### Data brief: formation energy, effective electron mass and mean nearest-neighbour distance of crystals of three elements

Each row is one of 8 crystals of three elements. The columns give formation energy, effective electron mass and mean nearest-neighbour distance. Every value was calculated with r2SCAN, using VASP.

| crystal | formation energy (eV/atom) | electron mass (mₑ) | mean nearest-neighbour distance (Å) |
|---|---|---|---|
| KBaI3 (R-3) | -2.0436 | 0.4 | 3.456 |
| Na6SeS2 (I4/mmm) | -1.2786 | 0.3 | 2.841 |
| Mg2Cd3Te5 (R3m) | -0.7601 | 0.1 | 2.814 |
| Cd2TeSe (P-4m2) | -0.6433 | 0.1 | 2.719 |
| Cd4HgS5 (R3m) | -0.6742 | 0.1 | 2.550 |
| Ba3Ga2O6 (I4/mmm) | -2.5804 | 0.4 | 2.162 |
| VInO4 (Cmmm) | -2.1260 | 0.9 | 1.907 |
| Al2SiO5 (Pnma) | -3.2561 | 0.4 | 1.677 |

The formation energy and the effective electron mass tend to move in opposite directions. Crystals with a higher formation energy mostly have a smaller effective electron mass. The trend fails for VInO4 and Al2SiO5. By formation energy, VInO4 is ahead: -2.1260 eV/atom against -3.2561 eV/atom. By effective electron mass, the result is larger for VInO4: 0.9 mₑ against 0.4 mₑ.